### Films with (010) faces: net spin moment per atom, surface energy and density of states near the Fermi level

Here we compare 8 films with (010) faces by their net spin moment per atom, surface energy and density of states near the Fermi level. All values come from calculations with PBE in the unnamed plane-wave code.

```
crystal          crystal structure    film  net moment per atom (μB)  surface energy (J/m²)  DOS within 0.2 eV of the Fermi level (states/eV per atom)
TiAl2CoPt2(010)               Amm2   3.9 Å                      0.00                   1.72                                                        0.7
Al6CoIr5(010)                 Cmmm  19.1 Å                      0.03                   1.77                                                        0.3
TiRuO4(010)                   Cmmm  10.0 Å                      0.25                   0.57                                                        0.5
VFeB2(010)                    Amm2   7.5 Å                      0.42                   3.61                                                        0.7
Mn2WB4(010)                   Immm   7.7 Å                      0.57                   3.21                                                        0.5
Fe2NiPt(010)                  C2/m   6.7 Å                      1.76                   2.03                                                        1.0
FeNi(010)                     Cmmm   5.4 Å                      1.79                   2.28                                                        1.1
Fe3Ni2(010)                   Fmmm   3.8 Å                      2.00                   2.24                                                        1.1
```

- If we average over the 3 crystals that contain nickel, we obtain a density of states near the Fermi level of 1.1 states/eV per atom. The remaining crystals give 0.5 states/eV per atom.
- When we move to crystals whose net spin moment per atom is larger, the density of states near the Fermi level mostly becomes higher too.
- TiRuO4(010) runs against this tendency: its net spin moment per atom is larger than that of TiAl2CoPt2(010) (0.25 μB against 0.00 μB), yet its density of states near the Fermi level is lower (0.5 states/eV per atom against 0.7 states/eV per atom).